# Computed values for sheets that contain yttrium: mean nearest-neighbour distance and work function

This table gives 7 sheets that contain yttrium and their mean nearest-neighbour distance and work function. All values come from PBE+D3(BJ) calculations run in GPAW.

| crystal | form | mean nearest-neighbour distance (Å) | work function (eV) |
|---|---|---|---|
| LaYTe6 | 2 layers | 3.13 | 4.9 |
| YTe3 | single layer | 3.10 | 4.7 |
| YCl | turned 180°, Cl over Y | 2.76 | 4.8 |
| YNbSe4 | single layer | 2.63 | 5.7 |
| YScCl2 | single layer | 2.60 | 4.5 |
| YCI | single layer | 2.25 | 4.4 |
| YCBr | 2 layers | 2.17 | 4.5 |

The smallest mean nearest-neighbour distance is found for YCBr, with 2.17 Å. The largest is found for LaYTe6, with 3.13 Å. The mean nearest-neighbour distance and the work function tend to rise together. A larger mean nearest-neighbour distance usually goes with a larger work function.

The tendency does not hold for YTe3 and YNbSe4. The mean nearest-neighbour distance of YTe3 is larger: 3.10 Å against 2.63 Å. But its work function is smaller: 4.7 eV against 5.7 eV. A similar mean nearest-neighbour distance does not mean a similar work function. YNbSe4 and YScCl2 have a mean nearest-neighbour distance of 2.63 Å and 2.60 Å, but a work function of 5.7 eV and 4.5 eV.